Crystals that contain selenium: formation energy, mean nearest-neighbour distance and elastic constant C12

Here we look at 17 crystals that contain selenium. For each one, the formation energy, mean nearest-neighbour distance and elastic constant C12 were calculated with SevenNet-0, using SevenNet.

```
crystal,structure,formation energy (eV/atom),mean nearest-neighbour distance (Å),C12 (GPa)
CaOsSeO2,P4/mmm,-1.2290,2.256,217.69
Zn6SeSO4,P-3m1,-0.9366,2.258,146.79
ZnPtSe2,P-3m1,-0.3009,2.635,105.39
Zr2HfTiSe8,P-4m2,-1.1019,2.732,101.21
LaAg2BiSe2O2,P4mm,-1.3341,2.571,57.45
MgZnSeS,P3m1,-1.0258,2.424,40.92
Cd3HgSe2S2,P3m1,-0.5077,2.616,40.49
Sn4PbTe4Se,I4/mmm,-0.3678,3.139,40.00
V4AlSe8,F-43m,-0.7866,2.432,39.03
Zn4Te3Se,Pm-3m,-0.2436,2.836,36.77
Cd6Te3SeS2,P31m,-0.5336,2.668,32.23
Cd3Se2S,I-4m2,-0.6315,2.636,30.43
Hg2SeS,P-4m2,-0.1654,2.638,29.63
KIn2AgSe2,P-3m1,-0.5696,2.932,27.58
Ca4Te3Se,Pm-3m,-1.7264,3.155,23.20
Na2Ag2TeSe,P4/nmm,-0.5957,2.921,15.13
GeSe,rock salt,-0.2002,2.851,3.89
```

The elastic constant C12 ranges from 3.89 GPa for GeSe up to 217.69 GPa for CaOsSeO2. The mean nearest-neighbour distance and the elastic constant C12 tend to move in opposite directions in this table, although not without exception. Compare Zr2HfTiSe8 with V4AlSe8. Although Zr2HfTiSe8 has the larger mean nearest-neighbour distance of the two (2.732 Å and 2.432 Å), its elastic constant C12 of 101.21 GPa is higher than the 39.03 GPa of V4AlSe8. The 3 crystals that contain oxygen have a mean elastic constant C12 of 140.64 GPa, while the rest have a mean of 40.42 GPa.